### Results for crystals that contain barium (band gap, density of states near the Fermi level and mean nearest-neighbour distance)

I calculated the band gap, density of states near the Fermi level and mean nearest-neighbour distance of 7 crystals that contain barium with mBEEF, using VASP 6.6.1, and the values are collected in the table below.

```
crystal                    band gap (eV)  DOS within 0.2 eV of the Fermi level (states/eV per atom)  mean nearest-neighbour distance (Å)
BaTa2PbO6 (P4/mmm)                   0.0                                                       0.33                                 2.20
BaTaO3 (cubic perovskite)            0.0                                                       0.24                                 2.21
BaCaTa2O6 (P4/mmm)                   0.0                                                       0.24                                 2.17
BaScO3 (cubic perovskite)            0.0                                                       1.13                                 2.28
Ba2TaFeO6 (P4/mmm)                   0.0                                                       0.16                                 2.15
BaNbO3 (cubic perovskite)            0.0                                                       0.26                                 2.22
BaSrTa2O6 (P4/mmm)                   0.0                                                       0.24                                 2.19
```

The mean nearest-neighbour distance ranges from 2.15 Å for Ba2TaFeO6 up to 2.28 Å for BaScO3. Where the density of states near the Fermi level is higher, the mean nearest-neighbour distance is mostly larger as well. An exception I noticed is BaTa2PbO6: its density of states near the Fermi level of 0.33 states/eV per atom is above the 0.24 states/eV per atom of BaTaO3, but its mean nearest-neighbour distance, 2.20 Å, is smaller than the 2.21 Å I get for BaTaO3.

Calculations of this kind do not tell us whether all of these crystals can actually be made, and some of them exist only on paper.